We report here the formation energy and mean nearest-neighbour distance of 9 crystals that contain phosphorus, as calculated at the PET-MAD-S 1.6 level in UPET.

```
crystal        structure  formation energy (eV/atom)  mean nearest-neighbour distance (Å)
SrCdPF            P4/nmm                       -2.04                                2.591
TaNb3As3P             P1                       -0.82                                2.578
CdHgPF             P-6m2                       -0.78                                2.489
Al5Ga2InAs6P2         Pm                       -0.56                                2.430
AlInAsP            P-4m2                       -0.50                                2.477
Cd2PI                R3m                       -0.39                                2.606
AlGaSbP3            Imm2                       -0.13                                2.423
Mg2ZnAs2P4         P-42m                       -0.06                                2.475
Si3P4               P31c                       -0.04                                2.233
```

A larger mean nearest-neighbour distance is, on the whole, accompanied by a lower formation energy. Cd2PI and CdHgPF depart from this pattern: with 2.606 Å against 2.489 Å, Cd2PI has the larger mean nearest-neighbour distance, yet its formation energy of -0.39 eV/atom is higher than the -0.78 eV/atom found for CdHgPF. At -0.04 eV/atom, the formation energy of Si3P4 is the highest in the set. The lowest value, -2.04 eV/atom, belongs to SrCdPF. Although their mean nearest-neighbour distances are nearly equal, at 2.591 Å for SrCdPF and 2.578 Å for TaNb3As3P, the two crystals differ markedly in formation energy: -2.04 eV/atom against -0.82 eV/atom. The 3 crystals that contain cadmium have a mean formation energy of -1.07 eV/atom, compared with -0.35 eV/atom for the remainder.